The lattice parameter a and band gap of 6 crystals of space group Fm-3m that contain sulfur were calculated with LDA, using Quantum ESPRESSO, and are collected in the table. Unlike the other columns, the mean atomic mass comes directly from the formula.

| crystal | a (Å) | mean atomic mass (u) | band gap (eV) |
|---|---|---|---|
| Ba2LaSbS6 | 10.2063 | 73 | 0.2 |
| Ba2ScSbS6 | 9.8081 | 63 | 0.0 |
| La2TiFeS6 | 9.0089 | 57 | 0.0 |
| Ba2MgSO6 | 7.6973 | 43 | 1.8 |
| Sr2MgSO6 | 7.4093 | 33 | 2.6 |
| Ca2MgSO6 | 7.2271 | 23 | 3.3 |

- The lattice parameter a ranges from 7.2271 Å for Ca2MgSO6 to 10.2063 Å for Ba2LaSbS6.
- Ranking the crystals by lattice parameter a gives precisely the ranking by mean atomic mass.
- For the 3 crystals that contain oxygen, the mean lattice parameter a is 7.4446 Å. The remaining crystals give 9.6744 Å.

Band gaps calculated with LDA are usually smaller than measured ones.